**Films with (010) faces and their calculated minimum direct gap, ionisation energy and electron affinity**

Listed below are the minimum direct gap, ionisation energy and electron affinity of 9 films with (010) faces, as calculated in GPAW with PBE. Structural relaxation had been carried out beforehand with PBEsol, and the resulting structures were used without further change.

| crystal | crystal structure | film | minimum direct gap (eV) | ionisation energy (eV) | electron affinity (eV) |
|---|---|---|---|---|---|
| Hf3TiO8(010) | Immm | 10.1 Å | 2.31 | 7.169 | 4.939 |
| Mg2Zn2Te3S(010) | Cm | 8.5 Å | 2.30 | 5.641 | 3.339 |
| GaAlN2(010) | Cm | 7.9 Å | 2.26 | 5.752 | 3.489 |
| PbCl2(010) | Pnma | 4.5 Å | 3.19 | 7.129 | 3.950 |
| SrF2(010) | Pnma | 5.7 Å | 6.12 | 7.389 | 1.278 |
| Cd2SnO4(010) | – | 10 Å, Cd at the surface | 0.67 | 5.875 | 5.207 |
| In3Sb2P(010) | Imm2 | 13.4 Å | 0.39 | 4.550 | 4.158 |
| Sn2S3(010) | Pnma | 7.6 Å | 1.72 | 5.578 | 3.905 |
| ZrTiS4(010) | P2_1/m | 3.7 Å | 1.49 | 6.341 | 4.937 |

The minimum direct gap and the ionisation energy tend to increase together: crystals with a larger minimum direct gap mostly show a higher ionisation energy. Mg2Zn2Te3S(010) departs from this tendency: its minimum direct gap is larger than that of ZrTiS4(010) (2.30 eV against 1.49 eV), yet its ionisation energy is lower (5.641 eV against 6.341 eV).